# Table of entropy at 298 K, Debye temperature and volume per atom for crystals that contain zirconium

The table below lists 11 crystals that contain zirconium with their entropy at 298 K, Debye temperature and volume per atom, all calculated with r2SCAN in VASP 6.6.1.

```
crystal,entropy at 298 K (J/(K·mol of atoms)),elastic Debye temperature (K),volume per atom (Å³)
ZrAl2B6 (R-3m),13.9,867.34,9.29
Zr2AlB6 (R-3m),12.7,934.94,9.80
ZrB2 (P6/mmm),11.8,940.53,10.29
ZrO2 (P4_2/nmc),18.2,523.21,11.30
ZrNiSi (Pnma),25.7,539.88,14.85
ZrPtSi (Pnma),29.3,417.46,16.36
ZrPdSi (Pnma),27.8,467.17,16.43
ZrMoSi (Pnma),25.2,502.91,16.87
ZrSi (Cmcm),23.8,525.43,17.62
ZrSe (WC type),30.0,405.44,20.13
ZrS2 (Fd-3m),28.4,330.50,23.83
```

- The highest entropy at 298 K in the table belongs to ZrSe (30.0 J/(K·mol of atoms)), and the lowest to ZrB2 (11.8 J/(K·mol of atoms)).
- Broadly speaking, the crystals whose Debye temperature is higher are the ones whose entropy at 298 K is lower.
- The trend does not hold for ZrNiSi and ZrO2. The Debye temperature is 539.88 K for ZrNiSi and 523.21 K for ZrO2, while the entropy at 298 K is 25.7 J/(K·mol of atoms) for ZrNiSi, which is higher than the 18.2 J/(K·mol of atoms) of ZrO2.
- We can follow one group of the periodic table in the series ZrNiSi 25.7 J/(K·mol of atoms), ZrPdSi 27.8 J/(K·mol of atoms), ZrPtSi 29.3 J/(K·mol of atoms). With each step down, the entropy at 298 K rises.
- The mean entropy at 298 K is 12.8 J/(K·mol of atoms) for the group of 3 crystals that contain boron, against 26.1 J/(K·mol of atoms) outside that group.